For 11 crystals that contain lead we ran vdW-DF-C09 calculations in SIESTA. The table shows the resulting effective hole mass, effective electron mass, band gap and volume per atom.

```
crystal              hole mass (mₑ)  electron mass (mₑ)  band gap (eV)  volume per atom (Å³)
Cs3Sn2PbBr9 (P-3m1)             0.1                0.11          0.549                38.181
SrHfSnPbO6 (P4/mmm)             1.5                0.39          1.625                13.873
Cs3SnPb2Br9 (P-3m1)             0.1                0.15          0.942                38.832
Ba2TiPbO6 (Fm-3m)               1.2                0.35          1.193                14.223
SnPbO2 (Cmc2_1)                 1.5                0.24          1.289                17.465
HfTiPb2O6 (P4mm)                0.5                0.77          1.780                13.241
Ge3Pb5O8 (Imm2)                 3.4                0.30          0.734                17.830
Sr3Li4PbN4 (I-42m)              2.2                1.06          0.658                17.766
SrZrSnPbO6 (P4/mmm)             1.5                0.39          1.555                14.031
SnPbO2 (P4/nmm)                 2.1                0.27          0.506                19.048
MgPb2TeSe2 (P-3m1)              0.2                0.22          0.514                27.939
```

If you compare pairs of crystals, the one with the larger band gap mostly has the smaller volume per atom. Not every pair follows this. For Cs3SnPb2Br9 the band gap is 0.942 eV and the volume per atom is 38.832 Å³. For SnPbO2 (P4/nmm) they are 0.506 eV and 19.048 Å³. So the larger band gap here comes with the larger volume per atom.